What follows is a table of minimum optical phonon frequency, transverse speed of sound, density and volume per atom for 17 crystals that contain magnesium, computed with SevenNet 0.13.0 at the SevenNet-l3i5 level.

```
crystal              min. optical phonon at Γ (cm⁻¹)  transverse speed of sound (km/s)  density (g/cm³)  volume per atom (Å³)
MgHf4Pt (C2/m)                                 39.02                             1.379           12.551                  20.6
MgTaInC (P-6m2)                                30.06                             2.015            8.228                  16.8
Mg3Cd3Cu2O8 (Pmm2)                             57.35                             2.616            6.104                  11.3
Mg4Ta2O9 (P321)                                49.83                             2.779            5.803                  11.5
Mg3Mn2Cd3O8 (Pmm2)                             72.02                             3.119            5.788                  11.6
Mg4Cd3O7 (R-3m)                                55.27                             3.368            5.734                  11.3
CaMg2Bi2 (P-3m1)                               45.21                             1.541            5.461                  30.8
Mg3Cu2O5 (I4/mmm)                              82.94                             3.755            4.861                   9.6
Mg2Cd2TeS3 (Pmmm)                             -70.73                             2.355            4.754                  21.7
MgCd3Se3S (R3m)                                30.30                             1.846            4.632                  28.3
MgZnCdSe3 (P3m1)                               37.07                             1.935            4.527                  26.8
Mg2TiGeO6 (C2/m)                             -197.11                             3.427            4.520                   9.7
MgCd3Se2S2 (R3m)                               30.57                             1.895            4.448                  27.2
MgGeN2 (P3m1)                                 151.29                             3.915            4.215                  12.3
MgGeAs2 (Pna2_1)                               49.60                             2.064            3.997                  25.6
Mg4SiSnO8 (P3m1)                               90.58                             2.870            3.783                  11.7
Mg3ZnSi2O8 (Pmc2_1)                            55.98                             3.957            3.550                  10.8
```

The transverse speed of sound ranges from 1.379 km/s for MgHf4Pt up to 3.957 km/s for Mg3ZnSi2O8. Across the table, crystals with a higher transverse speed of sound tend to have a smaller volume per atom, although the trend is not strict. An example that runs the other way is MgGeN2, whose transverse speed of sound of 3.915 km/s is higher than the 2.616 km/s of Mg3Cd3Cu2O8, while its volume per atom, 12.3 Å³, is larger than the 11.3 Å³ found for Mg3Cd3Cu2O8.

Wherever a phonon table contains a negative frequency, that value denotes an imaginary mode, and the structure in question is therefore not stable as given.